Each of the 8 crystals of space group I4/mcm below was calculated with PBEsol in the unnamed code, and the table gives the resulting elastic constant C33, electron mean free path at 300 K and shear modulus.

```
crystal  C33 (GPa)  electron mean free path at 300 K (nm)  shear modulus (GPa)
Ir3Ge        499.4                                    4.0                  125
In2Rh        156.3                                    8.5                   42
In2Ir        191.7                                    6.6                   46
Ta2Ni        401.2                                    2.5                   91
CuIr2        439.9                                    1.7                   54
Al5Co        228.0                                    8.1                   52
InAu2        117.1                                   12.1                   32
In2Co         75.9                                   10.7                   47
```

In most cases a crystal whose elastic constant C33 is higher than another's has an electron mean free path at 300 K that is shorter. Ir3Ge and Ta2Ni go the other way. Although the elastic constant C33 of Ir3Ge is higher (499.4 GPa versus 401.2 GPa), its electron mean free path at 300 K of 4.0 nm is longer than the 2.5 nm found for Ta2Ni. The mean electron mean free path at 300 K is 9.5 nm for the 4 crystals that contain indium and 4.1 nm for those that do not.